Table of formation energy and mean nearest-neighbour distance for crystals of two elements

Calculations with RPBE in SIESTA provided the formation energy and mean nearest-neighbour distance of the 10 crystals of two elements listed here. The column with the mean atomic mass follows from the formula alone.

| crystal | structure | mean atomic mass (u) | formation energy (eV/atom) | mean nearest-neighbour distance (Å) |
|---|---|---|---|---|
| CaHg5 | P6/mmm | 173.84 | -0.1466 | 3.046 |
| Hf2P | P-62m | 129.32 | -0.8803 | 2.715 |
| HfP | P6_3/mmc | 104.73 | -1.2907 | 2.608 |
| HfN | zinc blende | 96.25 | -1.5121 | 2.139 |
| GaAs | NiAs type | 72.32 | -0.0071 | 2.753 |
| TaAl3 | I4/mmm | 65.47 | -0.3222 | 2.735 |
| NbP | NiAs type | 61.94 | -0.9470 | 2.560 |
| Al2Co | Fddd | 37.63 | -0.3949 | 2.441 |
| TiC | rock salt | 29.94 | -0.9001 | 2.181 |
| SiC | Cm | 20.05 | 0.5078 | 1.764 |

The mean atomic mass and the mean nearest-neighbour distance tend to rise together: a higher mean atomic mass usually comes with a larger mean nearest-neighbour distance. HfN does not follow this tendency: its mean atomic mass is higher than that of NbP (96.25 u compared with 61.94 u), yet its mean nearest-neighbour distance is smaller (2.139 Å compared with 2.560 Å).